Minimum direct gap, effective hole mass and effective electron mass of single layers

For 6 single layers I calculated the minimum direct gap, effective hole mass and effective electron mass with GLLB-SC, using GPAW, and collected the results below. The crystal structures were relaxed with r2SCAN+rVV10 beforehand.

| crystal | minimum direct gap (eV) | hole mass (mₑ) | electron mass (mₑ) |
|---|---|---|---|
| PbO | 5.15 | 1.904 | 0.4 |
| GeO | 4.64 | 8.599 | 0.5 |
| MoO3 | 4.25 | 1.355 | 0.7 |
| SnPS3 | 3.16 | 0.533 | 0.8 |
| MoTe2 | 1.55 | 0.632 | 0.5 |
| WTe2 | 1.48 | 0.385 | 0.3 |

On the whole, effective hole mass goes up with minimum direct gap: where the minimum direct gap is larger, the effective hole mass tends to be larger too. This does not hold for PbO and GeO, though: the minimum direct gap of PbO is larger (5.15 eV compared with 4.64 eV), yet its effective hole mass is smaller than that of GeO (1.904 mₑ compared with 8.599 mₑ). The largest minimum direct gap belongs to PbO (5.15 eV), the smallest to WTe2 (1.48 eV). Mean minimum direct gap: 4.68 eV for the 3 crystals that contain oxygen, 2.06 eV for all others.